Calculations with LDA in VASP give the maximum zone-centre phonon frequency without LO shift and formation energy of the 14 crystals of space group P2/m listed here.

| crystal | max. phonon at Γ, no LO shift (cm⁻¹) | formation energy (eV/atom) |
|---|---|---|
| Si3Ge | 497.26 | 0.01 |
| CoOsSb4 | 259.56 | -0.14 |
| LiAg2 | 380.44 | -0.16 |
| FeNiS4 | 433.04 | -0.66 |
| CuSbBr4 | 194.87 | -0.71 |
| YAlIn2N4 | 649.06 | -0.79 |
| CuSbCl4 | 287.71 | -0.83 |
| Sc2AlInN4 | 694.14 | -1.45 |
| GaInCu2O4 | 706.26 | -1.49 |
| YScAl2N4 | 692.20 | -1.74 |
| YSc2AlN4 | 701.78 | -1.90 |
| ZrGe3O8 | 818.98 | -2.46 |
| ZrSi3O8 | 930.81 | -3.18 |
| ZrTi3O8 | 811.02 | -3.51 |

Crystals with a higher maximum zone-centre phonon frequency without LO shift tend to have a lower formation energy. One counterexample is Si3Ge, whose maximum zone-centre phonon frequency without LO shift of 497.26 cm⁻¹ is higher than that of CuSbBr4 (194.87 cm⁻¹), although its formation energy, 0.01 eV/atom, is higher than the -0.71 eV/atom of CuSbBr4. FeNiS4 and CuSbCl4 also go against the trend. FeNiS4 has the higher maximum zone-centre phonon frequency without LO shift of the two, 433.04 cm⁻¹ against 287.71 cm⁻¹, and still its formation energy is higher, with -0.66 eV/atom for FeNiS4 and -0.83 eV/atom for CuSbCl4. Of the crystals listed, 3 contain zirconium. Their mean formation energy is -3.05 eV/atom, while that of the others is -0.90 eV/atom.

Not all of these crystals have necessarily been made. Such calculations cannot tell which can be, and some exist only on paper.